This table gathers calculated maximum gap near the Fermi level, distance to the site's neighbours and change in volume per atom for 12 point defects in crystals that contain magnesium. The calculations were done in the unnamed code with r2SCAN.

| crystal | crystal structure | defect | max. gap near the Fermi level (eV) | mean distance to neighbours (Å) | change in volume (%) |
|---|---|---|---|---|---|
| MgAl2O4 | Cmcm | 6.25% S | 4.8 | 2.217 | 7.6 |
| MgMoO4 | C2/m | Ag-doped, cell of 24 atoms | 2.5 | 2.235 | 3.8 |
| MgZn4O5 | R3m | 8.33% Ga | 1.2 | 1.881 | 0.8 |
| MgSiO3 | C2/c | 12.5% Sb | 2.6 | 1.980 | 4.3 |
| Mg2Zn2Hg3Te7 | Cm | Ga-doped, cell of 28 atoms | 0.6 | 2.752 | 1.3 |
| MgCdHg3S5 | Imm2 | 6.67% Ag | 0.7 | 2.528 | −0.5 |
| MgWO4 | P2/c | Ag-doped, cell of 24 atoms | 2.1 | 2.219 | 3.5 |
| Mg2Cd2Te3Se | C2 | Ga-doped, cell of 32 atoms | 1.4 | 2.770 | −0.1 |
| MgInAg2F7 | Imma | Tl-doped, cell of 44 atoms | 1.5 | 2.175 | 0.7 |
| NaMgBO3 | C2/c | Pb-doped, cell of 36 atoms | 2.4 | 2.636 | 6.4 |
| Mg2InAgTe4 | I-42m | Sc-doped, cell of 40 atoms | 1.8 | 2.792 | 0.0 |
| RbMgF3 | cubic perovskite | 12.5% Sr | 8.0 | 2.757 | 1.8 |

Of the crystals in the table, MgAl2O4 with 6.25% S has the largest change in volume per atom, at 7.6 %, and MgCdHg3S5 with 6.67% Ag has the smallest change in volume per atom, at −0.5 %. Crystals with a larger change in volume per atom mostly have a larger maximum gap near the Fermi level as well. Not every pair fits. Pb-doped NaMgBO3 has a change in volume per atom of 6.4 % and RbMgF3 with 12.5% Sr one of 1.8 %, so the change in volume per atom of Pb-doped NaMgBO3 is larger, but the maximum gap near the Fermi level of Pb-doped NaMgBO3 is smaller: 2.4 eV, compared with 8.0 eV for RbMgF3 with 12.5% Sr. Among the crystals that contain oxygen, 6 in all, the mean change in volume per atom is 4.4 %, while the remaining crystals average 0.5 %.